Calculated Fermi velocity and density of states near the Fermi level: crystals that contain copper

Each row holds one of 9 crystals that contain copper. The columns give Fermi velocity and density of states near the Fermi level. The values come from calculations with r2SCAN+D3(BJ) in GPAW 26.7.0. The crystal structures had been relaxed beforehand with PBEsol.

| crystal | mean Fermi velocity (×10⁵ m/s) | DOS within 0.2 eV of the Fermi level (states/eV per atom) |
|---|---|---|
| AlCu (R-3m) | 9.715 | 0.294 |
| CuAuSn2 (P-3m1) | 12.082 | 0.305 |
| Li2CuBi (Heusler) | 7.263 | 0.311 |
| In2Cu (antifluorite) | 13.192 | 0.318 |
| Al2Cu (Immm) | 11.241 | 0.324 |
| AlCuSn (I4mm) | 12.310 | 0.355 |
| GaCuSn (I4mm) | 12.173 | 0.368 |
| CuAgN (P-6m2) | 5.492 | 0.376 |
| InCuSn (I4mm) | 11.501 | 0.389 |

At 0.389 states/eV per atom, InCuSn has the highest density of states near the Fermi level in the table. At the other end stands AlCu, with 0.294 states/eV per atom. Across this table, knowing the Fermi velocity of a crystal says little about its density of states near the Fermi level. In the table, 4 crystals contain tin. Their mean density of states near the Fermi level is 0.354 states/eV per atom, against 0.325 states/eV per atom for the rest.